# Point defects in crystals that contain lanthanum: density of states near the Fermi level and maximum shift of a host atom

We calculate the density of states near the Fermi level and maximum shift of a host atom of 9 point defects in crystals that contain lanthanum with r2SCAN+D3(BJ) in the unnamed code and collect the values in the table below.

| crystal | crystal structure | defect | DOS within 0.4 eV of the Fermi level (states/eV per atom) | max. shift of a host atom (Å) |
|---|---|---|---|---|
| La2CuIr4Si3 | P-4m2 | O interstitial, cell of 31 atoms | 0.427 | 0.65 |
| La4InTe3 | I4/mmm | In interstitial, cell of 33 atoms | 0.485 | 0.41 |
| La2C3 | I-43d | C vacancy, cell of 39 atoms | 0.516 | 0.37 |
| LaCu7O12 | Im-3 | Cu vacancy (6-fold site), cell of 39 atoms | 0.400 | 0.18 |
| LaIrSi3 | I4mm | Ir vacancy, cell of 44 atoms | 0.305 | 0.15 |
| LaY | R3m | C interstitial, cell of 25 atoms | 1.388 | 0.13 |
| Th3LaZn2 | Fmm2 | Zn vacancy, cell of 23 atoms | 1.081 | 0.11 |
| La2Al2I | P6_3/mmc | La vacancy, cell of 29 atoms | 0.457 | 0.08 |
| LaSb | rock salt | La vacancy, cell of 31 atoms | 0.341 | 0.03 |

The density of states near the Fermi level and the maximum shift of a host atom show no clear relation in this table. The La vacancy in LaSb shows the smallest maximum shift of a host atom, 0.03 Å, and the O interstitial in La2CuIr4Si3 the largest, 0.65 Å.